Let us work through a set of 15 crystals of four elements. Their transverse speed of sound, density and band gap were calculated with VASP 6.6.1 at the SG4 level and are listed below. The mean atomic mass listed here follows from the formula and does not depend on the calculations.

| crystal | structure | mean atomic mass (u) | transverse speed of sound (km/s) | density (g/cm³) | band gap (eV) |
|---|---|---|---|---|---|
| Al4GaAs3P2 | I-4m2 | 46.44 | 3.421 | 3.55 | 1.26 |
| InCdAsTe | R3m | 107.44 | 1.785 | 5.75 | 0.00 |
| Mg2Al3GaO8 | R-3m | 23.38 | 4.825 | 4.00 | 4.41 |
| Ga3CuP2Se2 | P-4m2 | 61.58 | 2.776 | 4.94 | 0.50 |
| Ga3CuP2Te2 | P-4m2 | 73.73 | 2.548 | 5.30 | 0.29 |
| GaAgHg2Te4 | I-42m | 136.15 | 1.472 | 7.05 | 0.00 |
| In4GeSb2Te | I-42m | 112.88 | 1.843 | 5.62 | 0.00 |
| AlTlAsP | R3m | 84.31 | 2.335 | 5.67 | 0.21 |
| Mg2AlGa3O8 | R-3m | 29.48 | 4.128 | 4.80 | 3.48 |
| Zn2GaAgTe4 | I-42m | 102.34 | 1.841 | 5.91 | 0.79 |
| GaHgSbSe | R3m | 117.76 | 1.808 | 6.84 | 0.00 |
| InCu2BSe4 | I-4 | 71.08 | 2.242 | 5.88 | 0.61 |
| Ba2HfSe2S2 | I4/mmm | 96.46 | 2.293 | 5.78 | 0.47 |
| Ba2ZrTiO6 | Fm-3m | 50.97 | 4.079 | 6.27 | 2.37 |
| Al4GaAs3N2 | I-4m2 | 43.04 | 3.429 | 4.20 | 0.97 |

- The highest transverse speed of sound in the table belongs to Mg2Al3GaO8 (4.825 km/s). The lowest belongs to GaAgHg2Te4 (1.472 km/s).
- Here the two properties run against each other: where the mean atomic mass is higher, the transverse speed of sound is usually lower.
- A departure from this is found for AlTlAsP and InCu2BSe4. Although the mean atomic mass of AlTlAsP is higher (84.31 u versus 71.08 u), its transverse speed of sound is higher (2.335 km/s versus 2.242 km/s).
- If we pick out the 3 crystals that contain oxygen, their mean transverse speed of sound is 4.344 km/s, compared with 2.316 km/s for the remaining ones.

Some of the crystals in this list exist only on paper. Calculations of this kind do not settle whether all of them can be made.